# Calculated band gap and ionisation energy for sheets that contain chlorine

The band gap and ionisation energy of 8 sheets that contain chlorine are tabulated below. I obtained them from calculations with r2SCAN, carried out in the unnamed code.

| crystal | band gap (eV) | ionisation energy (eV) |
|---|---|---|
| TiCl3 | 0.617 | 5.756 |
| ScTeCl | 2.352 | 7.253 |
| PbCl2 | 3.481 | 7.589 |
| NaNbCl6 | 2.622 | 8.016 |
| MgZnCl4 | 5.326 | 8.296 |
| AlCl3 | 6.309 | 8.308 |
| InCl3 | 4.583 | 8.571 |
| LuYCl6 | 5.673 | 8.706 |

The data show a positive link between band gap and ionisation energy, although some crystals may not follow it. An example against the trend: PbCl2 has a larger band gap than NaNbCl6, 3.481 eV compared with 2.622 eV, and still a lower ionisation energy, 7.589 eV compared with 8.016 eV. LuYCl6 has the highest ionisation energy in the table, at 8.706 eV, and TiCl3 the lowest ionisation energy, at 5.756 eV.